Computed values of density of states near the Fermi level and work function for films with (100) faces that contain antimony

Listed here are the density of states near the Fermi level and work function of 9 films with (100) faces that contain antimony, each value calculated with PBEsol in GPAW.

| crystal | crystal structure | film | DOS within 0.2 eV of the Fermi level (states/eV per atom) | work function (eV) |
|---|---|---|---|---|
| Os3Sb4P2(100) | – | 9 Å, P at the surface | 0.55 | 5.0 |
| GaPd2Sb(100) | Pmn2_1 | 5.6 Å | 0.55 | 4.6 |
| Os3Bi2Sb4(100) | – | 9 Å, Bi at the surface | 0.72 | 4.4 |
| In3Bi2Sb(100) | – | 8 Å, Bi at the surface | 0.51 | 4.4 |
| InSb(100) | I-4m2 | 14.5 Å | 0.47 | 4.4 |
| CaPd2SbAs(100) | – | 9 Å, Sb at the surface | 0.51 | 4.3 |
| In5Sb3As2(100) | – | 14 Å, As at the surface | 0.43 | 4.2 |
| LuTi2Ge2Sb(100) | – | 7 Å, Lu at the surface | 0.84 | 3.4 |
| NaMnSb(100) | P4/nmm | 4.3 Å | 0.64 | 3.3 |

Knowing the density of states near the Fermi level of a crystal in this table tells little about its work function. Separating out the 3 crystals that contain indium gives a mean density of states near the Fermi level of 0.47 states/eV per atom for them and 0.64 states/eV per atom for the rest. No crystal here has a density of states near the Fermi level above that of LuTi2Ge2Sb(100) (0.84 states/eV per atom) or below that of In5Sb3As2(100) (0.43 states/eV per atom).